# Point defects in crystals that contain oxygen: maximum shift of a host atom and maximum gap near the Fermi level

The maximum shift of a host atom and maximum gap near the Fermi level given here for 9 point defects in crystals that contain oxygen are computed values. They come from PBEsol calculations carried out with VASP.

```
crystal	crystal structure	defect	max. shift of a host atom (Å)	max. gap near the Fermi level (eV)
YScTa2O8	P2	Y-on-Ta antisite (site 2 of 2), cell of 24 atoms	0.32	3.888
Sc4SnO8	C2/m	O vacancy (next to 1 Sc and 2 Sn), cell of 25 atoms	0.29	1.663
B3BiO6	C2	B vacancy (4-fold site), cell of 29 atoms	0.28	2.949
ScGa2InO6	R3	Ga vacancy (site 2 of 2), cell of 39 atoms	0.27	2.799
HfO2	P2_1/c	H interstitial, cell of 25 atoms	0.23	3.987
RbKSn2O3	R-3m	K vacancy, cell of 27 atoms	0.17	1.272
MgZnW2O8	P2	Zn-on-W antisite (site 1 of 2), cell of 24 atoms	0.14	2.656
LiCu3O2	R-3m	Li vacancy, cell of 23 atoms	0.11	1.290
CaZnO2	P3m1	O vacancy (site 1 of 6), cell of 35 atoms	0.07	0.970
```

Of all crystals listed, the H interstitial in HfO2 has the largest maximum gap near the Fermi level (3.987 eV). The O vacancy in CaZnO2 has the smallest maximum gap near the Fermi level (0.970 eV). The maximum gap near the Fermi level generally increases with the maximum shift of a host atom. This holds for most, though not necessarily all, of the crystals. Compare the O vacancy in Sc4SnO8 with the H interstitial in HfO2. The maximum shift of a host atom is 0.29 Å for the O vacancy in Sc4SnO8 and 0.23 Å for the H interstitial in HfO2. The maximum gap near the Fermi level, however, is 1.663 eV for the O vacancy in Sc4SnO8 and 3.987 eV for the H interstitial in HfO2, so that of the O vacancy in Sc4SnO8 is smaller.